## Crystals of space group Pmc2_1 that contain antimony: lattice parameter c, lattice parameter b and volume per atom

The table below gives lattice parameter c, lattice parameter b and volume per atom for 7 crystals of space group Pmc2_1 that contain antimony, calculated with r2SCAN using the unnamed plane-wave code. Keep in mind that the mean atomic mass is fixed by the formula alone and is not a calculated result.

| crystal | c (Å) | b (Å) | mean atomic mass (u) | volume per atom (Å³) |
|---|---|---|---|---|
| K2SrCdSb2 | 8.26 | 9.90 | 87.0 | 33.88 |
| BaNa2CdSb2 | 8.45 | 9.09 | 89.9 | 31.44 |
| Na2SrCdSb2 | 8.11 | 9.14 | 81.6 | 29.57 |
| GaInSbAs | 7.14 | 7.49 | 95.3 | 28.63 |
| Ga2SbAs | 6.86 | 7.20 | 84.0 | 25.68 |
| Ga2SbP | 6.72 | 7.07 | 73.0 | 24.22 |
| GaInSbN | 6.19 | 6.89 | 80.1 | 21.22 |

As a rule, the volume per atom is larger where the lattice parameter c is larger. This is a tendency, not a strict law. BaNa2CdSb2 and K2SrCdSb2 go against this tendency. BaNa2CdSb2 has the larger lattice parameter c of the two (8.45 Å against 8.26 Å), yet its volume per atom (31.44 Å³) is smaller than that of K2SrCdSb2 (33.88 Å³). Of the crystals listed, BaNa2CdSb2 has the largest lattice parameter c (8.45 Å) and GaInSbN the smallest (6.19 Å).